Using VASP with r2SCAN+D4, we calculated the band gaps of 8 crystals that contain bismuth. The table summarizes the values. The structures used here come from an earlier relaxation with PBE+D3(BJ). The mean atomic mass in the table is not a result of the calculations. It follows directly from the formula.

| crystal | structure | band gap (eV) | mean atomic mass (u) |
|---|---|---|---|
| Bi2SeO2 | R-3m | 1.4 | 106 |
| Bi2Sb4Te3Se6 | C2/m | 0.4 | 117 |
| Bi2Se3 | Pnma | 1.1 | 131 |
| InBi2Sb3Te9 | Cm | 0.0 | 136 |
| BiSbTe3 | C2/m | 0.3 | 143 |
| BiSbTe3 | P2_1/m | 0.4 | 143 |
| BiSe | wurtzite | 0.0 | 144 |
| Bi4Sb2Te9 | C2/m | 0.3 | 149 |

Averaged over the 5 crystals that contain tellurium, the band gap is 0.3 eV, compared with 0.8 eV for the rest. The band gap and the mean atomic mass mostly move in opposite directions. A crystal with a larger band gap usually has a lower mean atomic mass. Compare Bi4Sb2Te9 and InBi2Sb3Te9: the band gap is larger for Bi4Sb2Te9 (0.3 eV as opposed to 0.0 eV), yet the mean atomic mass of Bi4Sb2Te9 is higher, at 149 u against 136 u.